We report the formation energy, mean nearest-neighbour distance and density of 13 crystals that contain silicon, calculated at the SevenNet-l3i5+D3(BJ) level with SevenNet 0.13.0. No calculation enters the mean atomic mass, which is fixed by the formula.

```
crystal            mean atomic mass (u)  formation energy (eV/atom)  mean nearest-neighbour distance (Å)  density (g/cm³)
SiO2 (I-4m2)                       20.0                      −2.751                               1.6252              1.6
TiSi3O8 (C2)                       21.7                      −2.818                               1.6429              2.2
TiSiO4 (P6_3mc)                    23.3                      −2.844                               1.6595              1.9
HfTiSi2O8 (I-4m2)                  34.2                      −3.042                               1.7023              5.5
Si3N4 (P6_3/m)                     20.0                      −1.253                               1.7342              3.2
Si3GeO8 (P2/m)                     23.7                      −2.465                               1.7930              4.8
ZrSi3O8 (C2/m)                     25.3                      −2.741                               1.8135              4.6
Si2GeSnO8 (Cmm2)                   31.3                      −2.147                               1.8213              5.6
ZrSiO4 (Cmmm)                      30.6                      −2.861                               1.8597              4.8
SiC (R3m)                          20.0                      −0.316                               1.8809              3.2
Hf2SiGeO8 (Pm)                     48.8                      −2.808                               1.9075              7.7
SiSbS3 (R-3)                       49.2                      −0.503                               2.2617              3.7
Co4SiGe3 (R3)                      60.2                      −0.426                               2.3411              8.6
```

With 2.3411 Å, the mean nearest-neighbour distance of Co4SiGe3 is the largest in the set. At the other end, SiO2 has 1.6252 Å. Where the mean atomic mass is higher, the mean nearest-neighbour distance is usually larger too. An exception is HfTiSi2O8, whose mean atomic mass of 34.2 u exceeds that of SiC (20.0 u), yet whose mean nearest-neighbour distance (1.7023 Å) is smaller than that of SiC (1.8809 Å).